On the degree of spin polarisation near the Fermi level, density of states near the Fermi level and net spin moment per atom of crystals of space group P4/mmm

For 11 crystals of space group P4/mmm, the degree of spin polarisation near the Fermi level, density of states near the Fermi level and net spin moment per atom were calculated in FLEUR with PBE, and the table collects the results. All structures had first been relaxed with PBEsol. The mean atomic mass came from the formula, not from the calculations.

| crystal | degree of spin polarisation (%) | DOS within 0.2 eV of the Fermi level (states/eV per atom) | net moment per atom (μB) | mean atomic mass (u) |
|---|---|---|---|---|
| Al5NiW2 | 23.5 | 0.56 | 0.03 | 70.16 |
| HfVO4 | 100.0 | 0.32 | 0.17 | 48.90 |
| HfVGe2 | 46.1 | 0.83 | 0.18 | 93.67 |
| MnPd6Pt | 11.5 | 1.47 | 0.56 | 111.07 |
| Ba2MnFeO6 | 49.2 | 0.27 | 0.67 | 48.14 |
| Mn2CdSi | 37.6 | 0.54 | 1.13 | 62.59 |
| Mn3Zn4W | 11.5 | 0.54 | 1.15 | 76.27 |
| MnCo7 | 25.6 | 1.41 | 1.40 | 58.43 |
| GaFe2Co3 | 30.3 | 0.50 | 1.59 | 59.70 |
| FeCo6Pt | 65.9 | 1.14 | 1.60 | 75.57 |
| Mn5Co4Pd | 69.3 | 0.75 | 2.09 | 61.68 |

The values showed no evident connection between density of states near the Fermi level and net spin moment per atom. The net spin moment per atom ranged from 0.03 μB for Al5NiW2 to 2.09 μB for Mn5Co4Pd. Averaged over the 4 crystals that contain cobalt, the net spin moment per atom was 1.67 μB, compared with 0.56 μB for the others.